The volume per atom and density of 10 crystals that contain barium appear in the table that follows. They come from calculations with PET-OMat-S, carried out in UPET. The mean atomic mass is not a result of the calculations. It follows directly from the chemical formula.

```
crystal             mean atomic mass (u)  volume per atom (Å³)  density (g/cm³)
Ba2TiVO6 (P4/mmm)                  46.95                  13.0            6.000
BaSc2SnO6 (R32)                    44.19                  14.0            5.252
Ba2YNbO6 (P4/mmm)                  55.25                  15.7            5.843
BaScSiH (P-6m2)                    52.84                  22.7            3.861
BaCaZr2O6 (Fm-3m)                  45.59                  14.7            5.154
BaSrHf2O6 (P4/mmm)                 67.79                  14.5            7.764
BaMn2P2 (I4/mmm)                   61.83                  18.6            5.516
Ba2In2O5 (Ima2)                    64.92                  17.7            6.081
Ba2AlSb (Amm2)                    105.85                  38.2            4.601
BaHfH6 (R-3m)                      40.23                   9.4            7.144
```

The volume per atom and the mean atomic mass broadly rise together: the crystals with a larger volume per atom are, for the most part, those with a higher mean atomic mass. Compare BaScSiH with BaSrHf2O6: BaScSiH has the larger volume per atom, 22.7 Å³ as against 14.5 Å³, and yet its mean atomic mass (52.84 u) is lower than that of BaSrHf2O6 (67.79 u). Splitting the table, the mean volume per atom is 14.9 Å³ for the 6 crystals that contain oxygen and 22.2 Å³ for the remaining ones. Of all the crystals listed, Ba2AlSb has the largest volume per atom (38.2 Å³) and BaHfH6 the smallest (9.4 Å³).